The table below lists the minimum direct gap and effective hole mass of 10 crystals of four elements. I calculated all values with r2SCAN in VASP 6.6.1. I used crystal structures that had already been relaxed with PBEsol.

```
crystal                 minimum direct gap (eV)  hole mass (mₑ)
ScAl2InSb4 (Pmm2)                          1.18             0.3
SrTi2SnO6 (P4/mmm)                         1.31             0.5
AlGa6As4P3 (R3m)                           1.35             0.2
LiSbTeO (R3m)                              1.81             0.3
Cs2TiAg2Se4 (P4_2/mcm)                     1.85             0.5
ZnPbBi2O6 (R3)                             2.24             2.5
Mg2ZnCdS4 (P3m1)                           2.54             0.6
YTi2NbO8 (I-4)                             2.86             1.9
HfTiPb2O6 (R3m)                            3.15             0.7
RbInBrCl (P4mm)                            3.30             1.2
```

The effective hole mass and the minimum direct gap largely move in step: the larger the one, the larger the other, as a rule. The rule does not hold for ZnPbBi2O6 compared with HfTiPb2O6. Its effective hole mass is larger (2.5 mₑ versus 0.7 mₑ), but its minimum direct gap is smaller (2.24 eV versus 3.15 eV). Of all the crystals in the table, RbInBrCl has the largest minimum direct gap, 3.30 eV. The smallest minimum direct gap, 1.18 eV, belongs to ScAl2InSb4.